Electron affinity, ionisation energy and band gap of films that contain iodine

For 8 films that contain iodine, the electron affinity, ionisation energy and band gap were obtained from PBE+D3(BJ) calculations in VASP and are collected in the following table. All calculations were performed on geometries previously relaxed with PBEsol.

| crystal | crystal structure | film | electron affinity (eV) | ionisation energy (eV) | band gap (eV) |
|---|---|---|---|---|---|
| BaIF(100) | P4/nmm | 4.6 Å | 2.288 | 6.391 | 4.103 |
| CsI(110) | CsCl type | 9.6 Å | 1.484 | 4.876 | 3.392 |
| NaI(110) | – | 11 Å, Na at the surface | 2.347 | 5.537 | 3.190 |
| Na3Ag2I5(110) | – | 11 Å, Ag at the surface | 4.406 | 6.216 | 1.810 |
| Hg2AsI(11-20) | R3m | 9.0 Å | 3.822 | 5.193 | 1.371 |
| BaSrPI(11-20) | R3m | 4.6 Å | 1.885 | 3.247 | 1.362 |
| Cu5I2Cl3(110) | – | 9 Å, I at the surface | 3.700 | 4.566 | 0.865 |
| AgAsPI(110) | Pmm2 | 5.5 Å | 4.381 | 4.750 | 0.369 |

- Of all entries, BaIF(100) shows the highest ionisation energy (6.391 eV) and BaSrPI(11-20) the lowest (3.247 eV).
- On the whole, crystals with a higher ionisation energy are found to have a larger band gap.
- An exception is found for Na3Ag2I5(110) and CsI(110). The ionisation energy of Na3Ag2I5(110) is higher (6.216 eV against 4.876 eV), yet its band gap is smaller (1.810 eV against 3.392 eV).